**The effective electron mass and lattice parameter a of crystals of space group F-43m that contain hydrogen**

The table lists the effective electron mass and lattice parameter a of 6 crystals of space group F-43m that contain hydrogen. All values were calculated with PBE in SIESTA.

| crystal | electron mass (mₑ) | a (Å) |
|---|---|---|
| CaMgFeH6 | 0.910 | 6.74 |
| NaLiSiH6 | 0.473 | 7.12 |
| BaZnFeH6 | 1.303 | 7.26 |
| BaMgFeH6 | 1.035 | 7.33 |
| BaCaFeH6 | 1.347 | 7.53 |
| BaSrFeH6 | 1.417 | 7.69 |

BaSrFeH6 has the largest lattice parameter a here, 7.69 Å. CaMgFeH6 has the smallest, 6.74 Å. A larger effective electron mass usually means a larger lattice parameter a in this table. The link is a tendency, not an exact one. An exception appears with CaMgFeH6 and NaLiSiH6. Of the two, CaMgFeH6 has the larger effective electron mass: 0.910 mₑ versus 0.473 mₑ. Its lattice parameter a, however, is smaller: 6.74 Å versus 7.12 Å.